For 13 crystals of two elements, the maximum zone-centre phonon frequency without LO shift, longitudinal speed of sound and transverse speed of sound were calculated with PBEsol, using VASP, and are given below.

| crystal | max. phonon at Γ, no LO shift (cm⁻¹) | longitudinal speed of sound (km/s) | transverse speed of sound (km/s) |
|---|---|---|---|
| Sr2Pb (Pnma) | 132.09 | 2.69 | 1.527 |
| CaIr2 (cubic Laves) | 237.53 | 4.55 | 2.264 |
| CaGe2 (CdI2 type) | 228.33 | 4.50 | 2.511 |
| Ni3Sb (Cu3Au type) | 253.47 | 5.37 | 2.666 |
| RhSe2 (Pa-3) | 235.41 | 5.16 | 2.713 |
| Ni2Si (I4/mmm) | 416.13 | 6.14 | 2.716 |
| KH (rock salt) | 469.53 | 4.43 | 2.716 |
| NiPd (P4/mmm) | 255.21 | 5.41 | 2.739 |
| NbPt (Pmma) | 214.42 | 5.27 | 2.840 |
| ZnNi (P4/mmm) | 266.87 | 5.47 | 2.844 |
| SrS (rock salt) | 185.13 | 5.17 | 3.049 |
| TiSi (Cmmm) | 364.91 | 7.08 | 3.663 |
| NbS (NiAs type) | 399.20 | 7.12 | 4.025 |

The longitudinal speed of sound ranged from 2.69 km/s for Sr2Pb to 7.12 km/s for NbS. Where the transverse speed of sound was higher, the longitudinal speed of sound was usually higher too. One counterexample was SrS, whose transverse speed of sound of 3.049 km/s was higher than that of Ni2Si, at 2.716 km/s. Its longitudinal speed of sound, 5.17 km/s, was nevertheless lower than the 6.14 km/s found for Ni2Si.